**Debye temperature and elastic constant C11 across crystals of space group R3m that contain arsenic**

For 9 crystals of space group R3m that contain arsenic we calculated the Debye temperature and elastic constant C11 with PET-OMat-S in UPET 0.3.1, and the results are gathered in the table below. Note on the columns: the mean atomic mass follows from the formula alone and does not depend on the calculations.

| crystal | mean atomic mass (u) | elastic Debye temperature (K) | C11 (GPa) |
|---|---|---|---|
| ScAlAs2 | 55.45 | 234.8 | 83.58 |
| AlGa6As4N3 | 56.22 | 347.0 | 121.14 |
| Al4GaSb2As3 | 64.59 | 312.5 | 102.41 |
| ScZnAsSe | 66.06 | 194.1 | 65.62 |
| Al2Ga3SbAs4 | 68.46 | 319.6 | 113.30 |
| Ga4InAs5 | 76.83 | 288.8 | 103.93 |
| Ga4In4BiSb3As4 | 100.76 | 226.9 | 83.96 |
| Ga3In4Sb6As | 105.28 | 207.7 | 72.27 |
| AlIn6Sb5As2 | 105.32 | 199.5 | 70.66 |

The Debye temperature ranges from 194.1 K for ScZnAsSe up to 347.0 K for AlGa6As4N3. Sorting the table by elastic constant C11 shows the Debye temperature mostly rising with it, so crystals with a higher elastic constant C11 usually have a higher Debye temperature. One exception to this is Ga4InAs5, which has a higher elastic constant C11 than Al4GaSb2As3 (103.93 GPa against 102.41 GPa), yet its Debye temperature of 288.8 K is lower than the 312.5 K of Al4GaSb2As3. Splitting the table helps here: the 6 crystals that contain gallium reach a mean Debye temperature of 283.8 K, and the remaining ones 209.5 K.